Calculated layer spacing and density of states near the Fermi level of sheets that contain platinum

Consider the following 13 sheets that contain platinum. Their layer spacing and density of states near the Fermi level were calculated using VASP at the PBE+D3(BJ) level, and the results are given in the table.

```
crystal                        form  layer spacing (Å)  DOS within 0.2 eV of the Fermi level (states/eV per atom)
HfPtTe2S2                  2 layers              6.046                                                       0.25
Pt2Te2SeS                  3 layers              9.781                                                       0.30
PtTeSe                     5 layers              4.939                                                       0.31
ZrPtTeSe3                  2 layers              6.221                                                       0.25
PtTeS                      5 layers              5.431                                                       0.52
VPtSe3S                    2 layers              5.621                                                       0.38
HfPtTe2Se2                 2 layers              6.201                                                       0.24
NiPtSe2     turned 180°, Se over Ni              6.388                                                       0.61
Pt4TeSe7                   2 layers              9.807                                                       0.22
PtTe                       3 layers              6.546                                                       0.48
TiPtTe3S                   2 layers              6.151                                                       0.24
Pt2TeSe        parallel, Se over Te              6.830                                                       0.51
Pt2TeSe3                   2 layers              9.777                                                       0.27
```

The largest layer spacing in the table belongs to Pt4TeSe7, at 9.807 Å, and the smallest to PtTeSe, at 4.939 Å. Knowing the density of states near the Fermi level of a crystal in this table tells us little about its layer spacing.